### Calculated ionisation energy, minimum direct gap and electron affinity of films with (100) faces

Calculations with PBEsol in VASP gave the ionisation energy, minimum direct gap and electron affinity of 10 films with (100) faces. The table below shows the results. All structures were first relaxed with LDA. The values were then calculated on these structures.

\begin{tabular}{lrrrrr}
\hline
crystal & crystal structure & film & ionisation energy (eV) & minimum direct gap (eV) & electron affinity (eV) \\
\hline
ScIn3Te4(100) & I-42m & 12.4 Å & 5.0 & 0.52 & 4.589 \\
Si3Ge(100) & C2/m & 6.3 Å, H-capped & 4.8 & 1.30 & 3.538 \\
Hf3Sn2O10(100) & – & 9 Å, Sn at the surface & 5.4 & 0.78 & 4.893 \\
Ga2InAs3(100) & Imm2 & 8.1 Å & 4.9 & 1.07 & 3.983 \\
HfO2(100) & – & 9 Å, Hf at the surface & 5.0 & 3.27 & 1.763 \\
In3As2P(100) & C2 & 18.9 Å & 4.9 & 0.59 & 4.330 \\
ZrSi3O8(100) & Cmmm & 8.9 Å & 6.7 & 1.98 & 4.765 \\
Zr2Hf3O10(100) & – & 9 Å, Zr at the surface & 5.0 & 3.03 & 1.956 \\
Hf3Ti2O10(100) & – & 9 Å, Ti at the surface & 5.8 & 1.53 & 4.278 \\
SiGeO4(100) & Pmn2\_1 & 4.1 Å & 7.2 & 0.53 & 6.677 \\
\hline
\end{tabular}

The minimum direct gap of HfO2(100) is 3.27 eV. This is the largest value in the table. The minimum direct gap of ScIn3Te4(100) is the smallest, at 0.52 eV. Most crystals with a larger minimum direct gap show a smaller electron affinity. ZrSi3O8(100) and Ga2InAs3(100) are an exception. ZrSi3O8(100) has the larger minimum direct gap (1.98 eV against 1.07 eV). Yet its electron affinity is larger, at 4.765 eV against 3.983 eV. The comparison of Hf3Sn2O10(100) with ScIn3Te4(100) also runs against the tendency. The minimum direct gap of Hf3Sn2O10(100) is 0.78 eV, and that of ScIn3Te4(100) is 0.52 eV. The electron affinity of Hf3Sn2O10(100), however, is larger, at 4.893 eV compared with 4.589 eV. The minimum direct gap of ScIn3Te4(100) and SiGeO4(100) is nearly the same (0.52 eV and 0.53 eV). Their electron affinity values, 4.589 eV and 6.677 eV, are clearly apart.